Here are 13 crystals that contain mercury with their shear modulus, transverse speed of sound, effective electron mass and bulk modulus. These values come from PBE calculations run in GPAW 26.7.0.

\begin{tabular}{lrrrr}
\hline
crystal & shear modulus (GPa) & transverse speed of sound (km/s) & electron mass (mₑ) & bulk modulus (GPa) \\
\hline
MgHgS2 (P3m1) & 16.9 & 1.874 & 0.124 & 52.8 \\
Zn2HgSe2S (I-4m2) & 22.5 & 1.956 & 0.050 & 55.4 \\
Be2HgTe2Se (I-4m2) & 27.1 & 2.102 & 0.106 & 52.1 \\
ZnIn4HgS8 (F-43m) & 23.9 & 2.174 & 0.084 & 65.8 \\
Zn2CdHgS4 (P-42m) & 23.2 & 2.127 & 0.110 & 60.6 \\
ZnHgS2 (P3m1) & 21.5 & 1.918 & 0.070 & 57.7 \\
ZnCdHg2S4 (P-42m) & 19.4 & 1.815 & 0.057 & 56.0 \\
Zn2CdHgS4 (P3m1) & 21.9 & 2.071 & 0.108 & 58.6 \\
ZnBeHgTe3 (P3m1) & 20.5 & 1.817 & 0.064 & 43.1 \\
Hg2As3I (C2/c) & 15.2 & 1.441 & 0.139 & 32.9 \\
ZnCdHgS3 (P3m1) & 19.7 & 1.909 & 0.076 & 55.8 \\
ZnHgS2 (P6\_3mc) & 21.7 & 1.925 & 0.067 & 58.1 \\
Rb2CdHgF6 (Fm-3m) & 17.1 & 1.808 & 0.410 & 50.8 \\
\hline
\end{tabular}

If you sort by shear modulus, Be2HgTe2Se comes out on top with 27.1 GPa and Hg2As3I at the bottom with 15.2 GPa. On the whole, transverse speed of sound and shear modulus rise together here. Where the transverse speed of sound is higher, the shear modulus is usually higher as well. Compare MgHgS2 with ZnCdHg2S4. Although MgHgS2 has the higher transverse speed of sound, 1.874 km/s against 1.815 km/s, its shear modulus of 16.9 GPa is lower than that of ZnCdHg2S4, 19.4 GPa.

These numbers do not show which of the crystals can be made. Some of them have so far only been described on paper.